Density and lattice parameter c in crystals of space group Pmn2_1 that contain sulfur

What follows is a table of density and lattice parameter c for 12 crystals of space group Pmn2_1 that contain sulfur, all of it calculated with PBE in the unnamed code.

\begin{tabular}{lrr}
\hline
crystal & density (g/cm³) & c (Å) \\
\hline
Li2MgSiS4 & 1.969 & 6.29 \\
MgCu2SiS4 & 3.351 & 6.21 \\
AlCuS2 & 3.384 & 5.32 \\
ScCuS2 & 3.400 & 5.53 \\
MgAg2SiS4 & 3.722 & 6.57 \\
CdSO4 & 4.418 & 4.90 \\
CuInS2 & 4.576 & 5.56 \\
CuAgAs2S2 & 4.871 & 5.69 \\
MgAu2SiS4 & 5.099 & 6.45 \\
PbSO4 & 5.307 & 5.05 \\
Cu2HgSnS4 & 5.421 & 6.51 \\
FeTeS & 6.865 & 5.86 \\
\hline
\end{tabular}

If I sort the table by density, FeTeS comes out on top at 6.865 g/cm³ and Li2MgSiS4 at the bottom at 1.969 g/cm³. In this table I find no clear connection between the density and the lattice parameter c.

If I separate the 4 crystals that contain silicon from the others, their mean density comes to 3.535 g/cm³, compared with 4.780 g/cm³. Here only one element changes, going down a group, and the density climbs at each step: MgCu2SiS4 3.351 g/cm³, MgAg2SiS4 3.722 g/cm³, MgAu2SiS4 5.099 g/cm³.